### Log entry: minimum direct gap and mean nearest-neighbour distance of crystals of space group C2/c

Table of minimum direct gap and mean nearest-neighbour distance for 16 crystals of space group C2/c. The calculations were done in SIESTA with LDA.

| crystal | minimum direct gap (eV) | mean nearest-neighbour distance (Å) |
|---|---|---|
| Nb2O5 | 2.626 | 1.8703 |
| Sc2AlN3 | 1.411 | 2.1121 |
| ZrH4 | 3.418 | 1.8442 |
| Ta2O5 | 3.292 | 1.8875 |
| BiO2 | 0.963 | 2.1437 |
| YTaO4 | 4.039 | 1.9514 |
| Sc2GaN3 | 1.418 | 2.1634 |
| Ca2In2O5 | 1.042 | 2.1344 |
| V2O5 | 1.357 | 1.7027 |
| PdP2 | 0.572 | 2.2457 |
| Pb3TeSe2 | 0.354 | 3.0521 |
| LiMgBO3 | 4.904 | 1.6001 |
| NaMgBO3 | 3.918 | 1.6717 |
| Sc2InN3 | 1.467 | 2.2027 |
| SnF4 | 2.289 | 2.0504 |
| MgGeO3 | 2.674 | 1.8058 |

The mean nearest-neighbour distance runs from 1.6001 Å for LiMgBO3 up to 3.0521 Å for Pb3TeSe2. In most cases the crystal with the larger mean nearest-neighbour distance has the smaller minimum direct gap.

Not every pair follows it. For YTaO4 the mean nearest-neighbour distance is 1.9514 Å and for V2O5 it is 1.7027 Å, but the minimum direct gap of YTaO4 (4.039 eV) is larger than that of V2O5 (1.357 eV). Likewise for Sc2InN3 and Ca2In2O5: with 2.2027 Å against 2.1344 Å, Sc2InN3 has the larger mean nearest-neighbour distance, yet Sc2InN3 is the one whose minimum direct gap is larger (1.467 eV vs. 1.042 eV). Where only one element changes down a group, the mean nearest-neighbour distance goes up every time: Sc2AlN3 2.1121 Å, Sc2GaN3 2.1634 Å, Sc2InN3 2.2027 Å.